A table of surface energy and mean nearest-neighbour distance for films with (0001) faces

All values in the table are calculated results: the surface energy and mean nearest-neighbour distance of 12 films with (0001) faces, obtained with rigid-ion Morse in LAMMPS.

| crystal | crystal structure | film | surface energy (J/m²) | mean nearest-neighbour distance (Å) |
|---|---|---|---|---|
| SiO2(0001) | P3_121 | 9.1 Å | 2.6 | 1.546 |
| Al2O3(0001) | R-3c | 6.5 Å | 2.7 | 1.742 |
| TiNiO3(0001) | R-3 | 4.6 Å | 2.4 | 1.779 |
| MgSiO3(0001) | R-3 | 4.6 Å | 1.5 | 1.836 |
| MgGeO3(0001) | R-3 | 4.6 Å | 1.2 | 1.889 |
| TiZnO3(0001) | R-3 | 9.4 Å | 1.0 | 1.925 |
| TiCoO3(0001) | R-3 | 14.0 Å | 1.0 | 1.931 |
| ZnSnO3(0001) | R-3 | 4.7 Å | 0.8 | 1.953 |
| Sc2O3(0001) | R-3c | 4.8 Å | 1.8 | 1.988 |
| MgSnO3(0001) | R-3 | 18.8 Å | 1.0 | 2.012 |
| MgO(0001) | P6_3/mmc | 8.5 Å | 0.9 | 2.025 |
| Li2MnO2(0001) | P-3m1 | 10.5 Å | 0.7 | 2.031 |

When we compare the mean nearest-neighbour distance with the surface energy, we see that a larger mean nearest-neighbour distance usually comes with a lower surface energy. One case that goes against this is Sc2O3(0001) compared with TiZnO3(0001). With a mean nearest-neighbour distance of 1.988 Å against 1.925 Å, Sc2O3(0001) has the larger mean nearest-neighbour distance, but its surface energy of 1.8 J/m² is higher than the 1.0 J/m² of TiZnO3(0001). MgSnO3(0001) and ZnSnO3(0001) also break the pattern: MgSnO3(0001) has the larger mean nearest-neighbour distance (2.012 Å against 1.953 Å), yet its surface energy of 1.0 J/m² is higher than the 0.8 J/m² of ZnSnO3(0001).